The following table gives calculated elastic constant C11 and density for 8 crystals that contain silicon. The calculations used PET-MAD-S 1.6 and were carried out with UPET 0.3.1.

```
crystal     structure  C11 (GPa)  density (g/cm³)
Si3N4            P31c      407.4             3.19
Mo2SiP          P-6m2      364.1             7.15
ZnIr2Si2        P-3m1      291.7            11.50
SiO2            Fd-3m      186.2             1.97
TiNbSi2         P-6m2      130.7             5.28
SiPbP2          I-42d      124.6             5.39
SiSn             R-3m      106.3             4.47
Cu2HgSiTe4        I-4       70.5             6.38
```

The density does not follow the elastic constant C11 in any evident way within this set. Values of the elastic constant C11 lie between 70.5 GPa, for Cu2HgSiTe4, and 407.4 GPa, for Si3N4.